**Sheets that contain sulfur: calculated electron affinity and band gap**

For 13 sheets that contain sulfur, the electron affinity and band gap were calculated with HSE06 using VASP, and the results are collected in the table below. The geometries used here were obtained from an earlier relaxation with PBE+D3(BJ).

```
crystal	form	electron affinity (eV)	band gap (eV)
WS3	2 layers	4.6	1.63
As2S3	2 layers	3.7	2.60
ZrHf3Se4S4	2 layers	5.0	1.27
GaS	single layer	3.5	3.36
HfSeS	single layer	4.8	1.45
Bi2Se2S	2 layers	5.0	0.95
TiS3	2 layers	4.7	1.12
SiS2	3 layers	3.0	4.18
ZrSnS4	4 layers	6.2	0.81
SnS2	parallel, S over Sn	5.1	2.18
PtS2	single layer	4.4	2.75
MoS2	parallel, S over S	3.9	2.19
Zr2PtSnS8	single layer	5.2	1.75
```

Sorting the table by band gap shows the electron affinity generally decreasing, with some exceptions. SnS2 and TiS3 go against this tendency. SnS2 has the larger band gap (2.18 eV against 1.12 eV), yet its electron affinity is larger (5.1 eV against 4.7 eV). Of the crystals listed, ZrSnS4 has the largest electron affinity (6.2 eV) and SiS2 the smallest (3.0 eV). The mean electron affinity is 5.5 eV among the 3 crystals that contain tin and 4.3 eV among the rest.